A table of work function and surface energy for films with (100) faces

We calculated the work function and surface energy of 16 films with (100) faces with PBEsol, using GPAW 26.7.0. The results are shown in the table below.

```
crystal           crystal structure    film  work function (eV)  surface energy (J/m²)
TiVO4(100)                     Cmmm  12.9 Å                5.71                    0.4
NaAlGe(100)                  P4/nmm   6.2 Å                3.71                    0.7
AlFeF5(100)                    Immm   5.4 Å                4.42                    0.7
Rh3Te2(100)                    Cmcm   7.4 Å                4.58                    0.9
SrNi2Ge2(100)                I4/mmm   8.3 Å                3.95                    1.2
Ti2SiGe(100)                   C2/m   6.5 Å                3.71                    1.2
Mn2Ga5(100)                  P4/mbm   4.3 Å                4.35                    1.4
MgMnGe(100)                  P4/nmm   9.6 Å                4.31                    1.5
Al3Cu4(100)                    C2/m   4.2 Å                4.54                    1.5
PtGe2(100)                     Pnnm   5.8 Å                4.60                    1.7
Ti3TaAl6Ni2(100)               P2/m   6.7 Å                4.78                    1.8
TaNi3(100)                     Pmmn   6.3 Å                4.88                    2.5
CoNiB2(100)                  P2_1/m   3.7 Å                5.20                    2.9
Ta3Ga2(100)                  P4/mbm   6.8 Å                4.39                    2.9
ReMo4(100)                     C2/m  12.7 Å                4.16                    3.3
Nb2CN(100)                     Imm2   7.6 Å                4.09                    3.4
```

Of all the crystals in the table, Nb2CN(100) has the highest surface energy, at 3.4 J/m², and TiVO4(100) has the lowest surface energy, at 0.4 J/m². In this table, the surface energy and the work function do not seem to be related in any clear way.